Values of minimum direct gap, ionisation energy and electron affinity calculated for single layers

For 8 single layers, the minimum direct gap, ionisation energy and electron affinity given below were calculated with HSE03 in VASP. The crystal structures had been relaxed beforehand with PBE+D3(BJ).

\begin{tabular}{lrrr}
\hline
crystal & minimum direct gap (eV) & ionisation energy (eV) & electron affinity (eV) \\
\hline
CdCl2 & 5.14 & 8.779 & 3.644 \\
HfIN & 2.77 & 5.416 & 3.823 \\
SnS2 & 2.49 & 7.228 & 5.017 \\
InTe & 2.18 & 5.783 & 3.655 \\
Bi2Te3 & 1.66 & 5.657 & 4.280 \\
SnPbI6 & 1.40 & 6.588 & 5.340 \\
BiSbTe3 & 1.26 & 5.289 & 4.220 \\
Sb2Te3 & 1.09 & 5.029 & 3.966 \\
\hline
\end{tabular}

Crystals with a higher ionisation energy tend to have a larger minimum direct gap as well. SnPbI6 is an exception: its ionisation energy is higher than that of HfIN (6.588 eV against 5.416 eV), yet its minimum direct gap is smaller (1.40 eV against 2.77 eV). Averaged over the 4 crystals that contain tellurium, the minimum direct gap is 1.55 eV, against 2.95 eV for the rest.